**Table of mean nearest-neighbour distance and density for crystals of space group P-3m1**

Mean nearest-neighbour distance and density, calculated with PBEsol in the unnamed plane-wave code, for 11 crystals of space group P-3m1. Values are below. The mean atomic mass column comes from the formula, not from the calculations.

| crystal | mean atomic mass (u) | mean nearest-neighbour distance (Å) | density (g/cm³) |
|---|---|---|---|
| NaLi3C2O6 | 14 | 1.64 | 2.109 |
| Ti3CN2 | 31 | 2.11 | 5.355 |
| Al2AsP | 40 | 2.55 | 3.925 |
| Zr3CN2 | 52 | 2.28 | 7.160 |
| Ba3Ti2TaO9 | 56 | 2.16 | 7.153 |
| HfNbAlN3 | 57 | 2.13 | 9.264 |
| Ba3TiTa2O9 | 64 | 2.18 | 8.091 |
| La2O3 | 65 | 2.42 | 6.779 |
| Hf3CN2 | 96 | 2.25 | 13.605 |
| La2Se3 | 103 | 2.97 | 5.931 |
| EuZn2Sb2 | 105 | 2.78 | 6.939 |

Most crystals here follow one pattern. The higher the mean atomic mass, the larger the mean nearest-neighbour distance. A few break it. Not all pairs follow. For Ba3TiTa2O9, mean atomic mass is 64 u and mean nearest-neighbour distance is 2.18 Å. For Al2AsP, mean atomic mass is 40 u and mean nearest-neighbour distance is 2.55 Å. So the higher mean atomic mass comes with the smaller mean nearest-neighbour distance here. Same for HfNbAlN3 and Zr3CN2. HfNbAlN3 has the higher mean atomic mass, 57 u against 52 u. Its mean nearest-neighbour distance of 2.13 Å is still smaller than the 2.28 Å of Zr3CN2. One element changes down a group: Ti3CN2 2.11 Å, Zr3CN2 2.28 Å, Hf3CN2 2.25 Å. Mean nearest-neighbour distance does not rise or fall steadily.